Single layers that contain sulfur and their calculated band gap and mean nearest-neighbour distance

For 10 single layers that contain sulfur, the table gives the band gap and mean nearest-neighbour distance as obtained from r2SCAN calculations carried out with GPAW.

| crystal | band gap (eV) | mean nearest-neighbour distance (Å) |
|---|---|---|
| Sn3TeSe4S | 0.4 | 2.6948 |
| GeBiSbS4 | 0.2 | 2.6663 |
| ZrHf3Se5S3 | 1.0 | 2.6018 |
| In4SeS3 | 2.2 | 2.5416 |
| Ge2Se3S | 0.2 | 2.4872 |
| HfVSe2S2 | 0.0 | 2.4851 |
| WMoTeSeS2 | 1.4 | 2.4811 |
| HfMoSnS6 | 0.3 | 2.4658 |
| Mo4Te2SeS5 | 1.5 | 2.4626 |
| Zr2Se3S3 | 1.0 | 2.4378 |

Between the mean nearest-neighbour distance and the band gap there is no clear relation in this table.